Calculated shear modulus and effective electron mass for crystals of three elements

This table lists the shear modulus and effective electron mass of 10 crystals of three elements, calculated with rev-vdW-DF2 in CP2K.

| crystal | shear modulus (GPa) | electron mass (mₑ) |
|---|---|---|
| Cd2SeS (P-4m2) | 14.4 | 0.07 |
| BaLiBi (P-6m2) | 19.2 | 0.07 |
| CsCdBr3 (cubic perovskite) | 14.2 | 0.14 |
| GeSnS2 (R3m) | 21.4 | 0.21 |
| Al3SbAs2 (Imm2) | 36.1 | 0.34 |
| Ca3Te2Se (P-6m2) | 26.0 | 0.45 |
| Ba3Te2Se (P-6m2) | 18.0 | 0.49 |
| WMoSe4 (P-6m2) | 33.1 | 0.56 |
| WMo3S8 (Cmcm) | 42.9 | 0.69 |
| WMo3S8 (P6_3/mmc) | 42.9 | 0.92 |

- A higher shear modulus goes, for most of the crystals, with a larger effective electron mass.
- GeSnS2 and Ba3Te2Se run against the tendency: with a shear modulus of 21.4 GPa against 18.0 GPa, GeSnS2 has the higher shear modulus, whereas its effective electron mass, 0.21 mₑ against 0.49 mₑ, is smaller.
- Of the crystals listed, 3 contain molybdenum. Their mean shear modulus is 39.6 GPa, against 21.3 GPa for the remainder.